The formation energy, c-axis product of resistivity and mean free path and basal-plane Drude plasma energy shown below for 15 crystals of three elements were calculated with r2SCAN, with every run done in the unnamed plane-wave code.

```
crystal   structure  formation energy (eV/atom)  c-axis product of resistivity and mean free path (×10⁻¹⁶ Ω m²)  basal-plane Drude plasma energy (eV)
ZrNbN2        P-6m2                       −1.57                                                             8.4                                  3.44
La3Sb2S       P-3m1                       −1.81                                                            50.7                                  3.12
MgNbPt2      P4/mmm                       −0.81                                                            12.8                                  5.51
LiMg2P2      I4/mmm                       −0.45                                                            17.5                                  2.96
LaGaRu       P4/nmm                       −0.61                                                            41.4                                  2.15
Ti2AlCu      I4/mmm                       −0.26                                                            10.3                                  5.28
Ta2RuW       P4/mmm                       −0.32                                                            18.6                                  4.18
NbWC2         P-6m2                       −0.24                                                            30.2                                  5.23
Ti2VC3        P-3m1                       −0.90                                                            11.7                                  4.15
Zn2CuPd      P4/mmm                       −0.33                                                             8.1                                  8.05
Hf2TiSi3      P-3m1                       −0.55                                                            31.1                                  2.30
GaInP2         R-3m                       −0.05                                                             9.6                                  6.67
In2AuSn       P-6m2                       −0.01                                                             8.4                                  8.17
AgAu2Sn       P-6m2                        0.00                                                             8.8                                  7.21
Hf2CO           R3m                       −1.55                                                            19.1                                  2.90
```

In2AuSn has the highest basal-plane Drude plasma energy in the set, at 8.17 eV, while the lowest basal-plane Drude plasma energy belongs to LaGaRu, at 2.15 eV. On the whole, the larger the c-axis product of resistivity and mean free path, the lower the basal-plane Drude plasma energy. Compare MgNbPt2 and ZrNbN2. The c-axis product of resistivity and mean free path of MgNbPt2 (12.8 ×10⁻¹⁶ Ω m²) is larger than that of ZrNbN2 (8.4 ×10⁻¹⁶ Ω m²), but the basal-plane Drude plasma energy of MgNbPt2 (5.51 eV) is higher than that of ZrNbN2 (3.44 eV).